**Computed substitution energy and maximum gap near the Fermi level across point defects in crystals that contain sulfur**

The table below lists the substitution energy and maximum gap near the Fermi level of 14 point defects in crystals that contain sulfur, calculated with PBE+D3(BJ) in CP2K 2026.2.

```
crystal,crystal structure,defect,substitution energy (eV),max. gap near the Fermi level (eV)
In4TeSeS2,P3m1,"Bi-doped, cell of 32 atoms",1.96,0.21
BiSbTe2S,R3m,"Br-doped, cell of 35 atoms",0.33,0.24
BiSb3Te5S,R3m,"Se-doped, cell of 40 atoms",-0.15,0.24
InSbTe2S,R3m,"P-doped, cell of 35 atoms",1.05,0.27
In4Se3S,P3m1,"Ga-doped, cell of 32 atoms",-0.10,0.35
Sb2TeSeS,R3m,"Sn-doped, cell of 35 atoms",-0.21,0.43
Sb2Te2S,R3m,"Bi-doped, cell of 35 atoms",0.99,0.47
Ga2In2SeS3,P3m1,"Cl-doped, cell of 32 atoms",0.54,0.58
GaInS2,R3m,"Cd-doped, cell of 28 atoms",0.95,0.66
Sn3SeS5,P3m1,"Te-doped, cell of 36 atoms",0.82,0.74
SiSeS,Pban,"As-doped, cell of 48 atoms",1.52,0.84
Ga4SeS3,Cm,"Zn-doped, cell of 32 atoms",0.82,0.94
SnS2,CdI2 type,"I-doped, +1.6% biaxial strain in the (0001) plane, cell of 27 atoms",0.44,1.15
Zn6SeS5,P3m1,"Ga-doped, cell of 36 atoms",1.55,1.19
```

Of all entries, Ga-doped Zn6SeS5 has the largest maximum gap near the Fermi level at 1.19 eV, while Bi-doped In4TeSeS2 has the smallest at 0.21 eV. There is no evident trend linking maximum gap near the Fermi level to substitution energy in the data below. The 6 crystals that contain tellurium have a mean maximum gap near the Fermi level of 0.31 eV. The others average 0.81 eV.

Energies are for neutral defects, with the pure elements as the source and sink of atoms.